I ran PET-OMat-S calculations in UPET 0.3.1 for 6 crystals with the rutile structure and collected their lattice parameter c, Poisson's ratio, Young's modulus and elastic constant C13 in the table below.

| crystal | c (Å) | Poisson's ratio | Young's modulus (GPa) | C13 (GPa) |
|---|---|---|---|---|
| RuO2 | 3.139 | 0.32 | 284.64 | 189.4 |
| SiO2 | 2.690 | 0.20 | 471.71 | 178.7 |
| ZrO2 | 3.265 | 0.31 | 224.32 | 137.5 |
| TiO2 | 2.967 | 0.28 | 281.98 | 151.1 |
| HfO2 | 3.223 | 0.30 | 259.24 | 141.6 |
| MgH2 | 3.018 | 0.22 | 82.23 | 29.7 |

No crystal in the table exceeds RuO2 in elastic constant C13 (189.4 GPa), and none falls below MgH2 (29.7 GPa). In general, a higher elastic constant C13 goes with a higher Young's modulus in this set, with some exceptions.

An example against the trend: RuO2 has a higher elastic constant C13 than SiO2, 189.4 GPa compared with 178.7 GPa, and still a lower Young's modulus, 284.64 GPa compared with 471.71 GPa. The elastic constant C13 does not move consistently in TiO2 151.1 GPa, ZrO2 137.5 GPa, HfO2 141.6 GPa, even though one element is simply exchanged for the element below it in the same group.